**Computed maximum gap near the Fermi level, maximum shift of a host atom and outward shift of the neighbours for point defects in crystals that contain zinc**

This section records the maximum gap near the Fermi level, maximum shift of a host atom and outward shift of the neighbours calculated for 11 point defects in crystals that contain zinc. All values came from PBEsol calculations carried out in VASP 6.6.1.

| crystal | crystal structure | defect | max. gap near the Fermi level (eV) | max. shift of a host atom (Å) | mean outward shift of neighbours (Å) |
|---|---|---|---|---|---|
| Mg4ZnCdO6 | Cm | Mg vacancy (site 1 of 4), cell of 35 atoms | 1.85 | 0.610 | 0.283 |
| TiZn2O4 | P4_322 | Ti vacancy, cell of 27 atoms | 2.01 | 0.394 | 0.258 |
| ZnCd3Se4 | P-43m | Cd-on-Zn antisite, cell of 32 atoms | 0.61 | 0.162 | 0.162 |
| MgZnCdO3 | P3m1 | Cd-on-Zn antisite, cell of 24 atoms | 0.88 | 0.110 | 0.098 |
| Li4Zn4As3P | P-43m | Li-on-Zn antisite, cell of 24 atoms | 0.94 | 0.048 | 0.018 |
| Mg4ZnO5 | C2/m | O vacancy (next to 6 Mg), cell of 29 atoms | 2.09 | 0.024 | 0.017 |
| ZnCdTe2 | P-4m2 | Cd-on-Te antisite, cell of 32 atoms | 0.30 | 0.819 | -0.075 |
| Zn2Al3GaO8 | Cm | Al-on-Zn antisite (site 1 of 2), cell of 28 atoms | 2.60 | 0.177 | -0.151 |
| Zn3HgTe2Se2 | Pmm2 | Zn-on-Hg antisite, cell of 32 atoms | 0.37 | 0.165 | -0.158 |
| ZnS | P6_3mc | S vacancy (site 3 of 4), cell of 47 atoms | 2.00 | 0.553 | -0.287 |
| ZnCdSiO4 | I2_12_12_1 | Si-on-Cd antisite, cell of 28 atoms | 1.16 | 0.608 | -0.400 |

Knowing the maximum shift of a host atom of a crystal in this table gave little indication of its maximum gap near the Fermi level. The maximum gap near the Fermi level ranged from 0.30 eV for the Cd-on-Te antisite in ZnCdTe2 to 2.60 eV for the Al-on-Zn antisite in Zn2Al3GaO8. A mean maximum gap near the Fermi level of 1.76 eV was found for the 6 crystals that contain oxygen, against 0.84 eV for the rest.